Crystals of space group P4/mmm with their computed minimum direct gaps

We calculated the minimum direct gaps for 15 crystals of space group P4/mmm using PBE in PySCF 2.15.1, and the results are gathered in the table. The crystal structures were relaxed beforehand with PBEsol, a different method from the one used for the values here. Unlike the other columns, the mean atomic mass comes from the formula alone and needs no calculation.

```
crystal    mean atomic mass (u)  minimum direct gap (eV)
RbPbI2Br                 125.27                     0.99
CsSnI2Br                 117.06                     0.15
CsSnBrCl2                 80.48                     0.26
BaHf2PbO6                 79.75                     3.71
CsGeBrCl2                 71.27                     0.36
BaHf2SnO6                 70.90                     3.19
SrHf2SnO6                 65.93                     3.06
KLuSn2O6                  54.75                     1.90
Sr2ZrHfO6                 54.09                     3.80
Ba2TiSnO6                 53.72                     2.09
Sr2TiPbO6                 52.63                     1.18
Ba2NbAlO6                 49.05                     0.78
HfTiGe2O6                 46.76                     1.79
YAlN2                     35.98                     0.50
Ca2ZrTiO6                 31.52                     2.52
```

At 3.80 eV, Sr2ZrHfO6 tops the table in minimum direct gap, while CsSnI2Br sits at the bottom with 0.15 eV. There is no clear trend linking the minimum direct gap to the mean atomic mass in this set. For the 5 entries that contain hafnium, the minimum direct gap averages 3.11 eV. For all other entries the average is 1.07 eV.